Calculated formation energy, effective electron mass and mean nearest-neighbour distance of crystals that contain sodium

The table below lists the formation energy, effective electron mass and mean nearest-neighbour distance of 14 crystals that contain sodium, as calculated with PBE in the unnamed plane-wave code.

<table>
<tr><th>crystal</th><th>structure</th><th>formation energy (eV/atom)</th><th>electron mass (mₑ)</th><th>mean nearest-neighbour distance (Å)</th></tr>
<tr><td>NaLi3C2O6</td><td>C2/m</td><td>−1.78</td><td>0.766</td><td>1.555</td></tr>
<tr><td>NaBe2BO3F2</td><td>R32</td><td>−2.76</td><td>0.609</td><td>1.592</td></tr>
<tr><td>NaReO4</td><td>I4_1/a</td><td>−1.86</td><td>3.062</td><td>1.883</td></tr>
<tr><td>Na4SiGeO6</td><td>Cm</td><td>−2.05</td><td>0.457</td><td>1.896</td></tr>
<tr><td>NaAlO2</td><td>P4_12_12</td><td>−2.56</td><td>0.426</td><td>1.910</td></tr>
<tr><td>NaLi3Nb2Sb2O12</td><td>R3</td><td>−2.05</td><td>0.696</td><td>2.003</td></tr>
<tr><td>NaZr2BiO6</td><td>Amm2</td><td>−2.56</td><td>0.516</td><td>2.091</td></tr>
<tr><td>Na12CuAgAu2O8</td><td>Amm2</td><td>−1.08</td><td>1.028</td><td>2.145</td></tr>
<tr><td>NaLiTaNbS6</td><td>R3</td><td>−0.93</td><td>0.609</td><td>2.390</td></tr>
<tr><td>NaLaSO</td><td>P4/nmm</td><td>−2.30</td><td>0.390</td><td>2.568</td></tr>
<tr><td>NaLaSeO</td><td>R3m</td><td>−2.11</td><td>0.435</td><td>2.627</td></tr>
<tr><td>Na3Li5Se4</td><td>P-43m</td><td>−1.14</td><td>0.269</td><td>2.722</td></tr>
<tr><td>Na4MgTe2BrCl</td><td>I4mm</td><td>−1.15</td><td>0.316</td><td>2.819</td></tr>
<tr><td>Rb5NaSe3</td><td>P-62m</td><td>−0.93</td><td>0.266</td><td>3.185</td></tr>
</table>

Within this set, the largest effective electron mass belongs to NaReO4 (3.062 mₑ), while the smallest effective electron mass is found for Rb5NaSe3 (0.266 mₑ). The table shows a broad inverse tendency: where the effective electron mass is larger, the mean nearest-neighbour distance is usually smaller. One departure concerns Na12CuAgAu2O8 and Na4SiGeO6. With an effective electron mass of 1.028 mₑ, Na12CuAgAu2O8 exceeds Na4SiGeO6 (0.457 mₑ), while its mean nearest-neighbour distance, at 2.145 Å, is larger than that of Na4SiGeO6, at 1.896 Å.